This table collects the density and effective electron mass of 12 crystals of space group P4/mmm. The values come from PBE calculations carried out in VASP.

| crystal | density (g/cm³) | electron mass (mₑ) |
|---|---|---|
| ScAlBi2O6 | 7.941 | 0.169 |
| LuYAl2O6 | 6.813 | 0.468 |
| Ba2SrSn3O9 | 6.617 | 0.143 |
| Ba2InAgO4 | 6.079 | 0.263 |
| Ca2ZrPbO6 | 5.373 | 0.313 |
| Sr3ZrTi2O9 | 5.030 | 0.658 |
| ZrSiGe2O6 | 4.988 | 0.230 |
| Cs2GePbI6 | 4.527 | 0.179 |
| CsSnI2Cl | 3.993 | 0.106 |
| K2SnPbBr6 | 3.530 | 0.181 |
| CsRbSn2Cl6 | 3.123 | 0.209 |
| Rb2NaBiCl6 | 2.996 | 0.253 |

No clear relation between density and effective electron mass is apparent in this table. The 7 crystals that contain oxygen have a mean density of 6.120 g/cm³, against 3.634 g/cm³ for the others.

With almost equal densities, 5.030 g/cm³ for Sr3ZrTi2O9 and 4.988 g/cm³ for ZrSiGe2O6, the two crystals still differ markedly in effective electron mass: 0.658 mₑ against 0.230 mₑ. The highest density in the table belongs to ScAlBi2O6 (7.941 g/cm³), the lowest to Rb2NaBiCl6 (2.996 g/cm³).